For 9 crystals that contain silver, r2SCAN+D3(BJ) calculations in VASP yield the mean nearest-neighbour distance, density and band gap shown in the table. Unlike the other columns, the mean atomic mass follows from the formula rather than from the calculations.

| crystal | mean nearest-neighbour distance (Å) | mean atomic mass (u) | density (g/cm³) | band gap (eV) |
|---|---|---|---|---|
| BaAgBi (P6_3/mmc) | 3.1319 | 151.4 | 7.707 | 0.000 |
| LiAg3Br4 (Pm-3m) | 2.8497 | 81.3 | 5.832 | 1.377 |
| Ca3Ag3BiP2 (P-6) | 2.8055 | 79.4 | 6.115 | 0.000 |
| Ca3Ag3SbP2 (P-6) | 2.7924 | 69.7 | 5.486 | 0.000 |
| CuAg2Sn (Pm) | 2.7706 | 99.5 | 9.755 | 0.000 |
| Ca3Ag3AsP2 (P-6) | 2.7531 | 64.5 | 5.373 | 0.000 |
| Cu3Ag3Sn2 (Pm) | 2.7481 | 94.0 | 9.660 | 0.000 |
| AgF2 (Pbca) | 2.0851 | 48.6 | 5.926 | 0.000 |
| AlAgO2 (P4/mmm) | 1.9967 | 41.7 | 5.788 | 0.000 |

BaAgBi tops the table in mean nearest-neighbour distance with 3.1319 Å. AlAgO2 sits at the bottom with 1.9967 Å. In general, where the mean nearest-neighbour distance is larger, the mean atomic mass is higher too. The trend fails for Ca3Ag3SbP2 against Cu3Ag3Sn2: Ca3Ag3SbP2 leads in mean nearest-neighbour distance (2.7924 Å against 2.7481 Å), but its mean atomic mass is lower (69.7 u against 94.0 u). The mean nearest-neighbour distance increases step by step along Ca3Ag3AsP2 2.7531 Å, Ca3Ag3SbP2 2.7924 Å, Ca3Ag3BiP2 2.8055 Å, where only one element moves down its group.